We calculated the Fermi velocity, mean nearest-neighbour distance and net spin moment per atom of 6 crystals of space group R-3m. The method was LDA, and the runs were done in GPAW.

```
crystal  mean Fermi velocity (×10⁵ m/s)  mean nearest-neighbour distance (Å)  net moment per atom (μB)
NaTiSe2                             2.9                                2.639                      0.00
TaCrC2                              2.2                                2.090                      0.17
MnW3                                4.7                                2.641                      0.27
Fe2CO                               2.0                                1.964                      0.93
FeW3                                4.5                                2.643                      0.49
CoPd                                3.6                                2.580                      1.07
```

In the table, CoPd has the largest net spin moment per atom. That value is 1.07 μB. At the other end sits NaTiSe2, with 0.00 μB. Put the net spin moment per atom next to the mean nearest-neighbour distance. No clear pattern shows up in this set.